# Maximum shift of a host atom, outward shift of the neighbours and defect formation energy across point defects in crystals that contain tellurium

I calculated the maximum shift of a host atom, outward shift of the neighbours and defect formation energy for 13 point defects in crystals that contain tellurium with r2SCAN, using VASP, and put the results in the table below.

| crystal | crystal structure | defect | max. shift of a host atom (Å) | mean outward shift of neighbours (Å) | defect formation energy (eV) |
|---|---|---|---|---|---|
| Ge4Te3Se | Pm | Te vacancy (site 2 of 2), cell of 31 atoms | 0.917 | -0.3 | 2.079 |
| Cd5Te4Se | R3m | Te vacancy (site 3 of 4), cell of 29 atoms | 0.865 | -0.4 | 2.891 |
| Cd2TeSe | C222 | Se vacancy (site 2 of 2), cell of 23 atoms | 0.859 | -0.3 | 3.109 |
| Cd4TeSeS2 | Amm2 | Cd-on-Te antisite, cell of 32 atoms | 0.759 | -0.1 | 3.026 |
| GeSb2Te2Se2 | – | Te vacancy (3-fold site), sheet, cell of 27 atoms | 0.399 | -0.2 | 1.357 |
| ZnCd3Te3Se | R3m | Te-on-Zn antisite, cell of 32 atoms | 0.377 | 0.3 | 2.569 |
| Mg2CdHgTe4 | Pm | Mg vacancy (site 2 of 2), cell of 31 atoms | 0.269 | -0.2 | 4.095 |
| GeTe | R3m | Te-on-Ge antisite, cell of 32 atoms | 0.235 | 0.1 | 0.690 |
| Zn2TeSe | R3m | Zn vacancy (next to 3 Se and 1 Te), cell of 27 atoms | 0.220 | 0.0 | 2.807 |
| CdPbTeSe | R3m | Te-on-Cd antisite, cell of 28 atoms | 0.152 | 0.1 | 2.410 |
| CdHg2Te2Se | P3m1 | Te-on-Se antisite, cell of 24 atoms | 0.136 | 0.1 | 0.224 |
| Li3TlTe3 | Pm-3m | Tl vacancy, cell of 27 atoms | 0.043 | 0.0 | 1.564 |
| Sr3Te2Se | P-6m2 | Sr vacancy (next to 6 Te), cell of 23 atoms | 0.027 | 0.0 | 6.101 |

Broadly, the crystals with a larger outward shift of the neighbours are the ones with a smaller maximum shift of a host atom, though there are exceptions. One exception is the Te-on-Zn antisite in ZnCd3Te3Se compared with the Tl vacancy in Li3TlTe3: the outward shift of the neighbours of the Te-on-Zn antisite in ZnCd3Te3Se is larger (0.3 Å against 0.0 Å), but its maximum shift of a host atom is larger, at 0.377 Å against 0.043 Å. The Te-on-Ge antisite in GeTe also goes against the trend when compared with the Sr vacancy in Sr3Te2Se. Its outward shift of the neighbours is larger at 0.1 Å against 0.0 Å, while its maximum shift of a host atom is larger at 0.235 Å against 0.027 Å. The mean maximum shift of a host atom is 0.471 Å among the 10 crystals that contain selenium and 0.182 Å among the remaining ones. The Te vacancy in Ge4Te3Se has the largest maximum shift of a host atom in the table (0.917 Å), and the Sr vacancy in Sr3Te2Se has the smallest maximum shift of a host atom (0.027 Å).

For the defect energies, the atoms are taken from or given to the pure elements, and the defects carry no charge.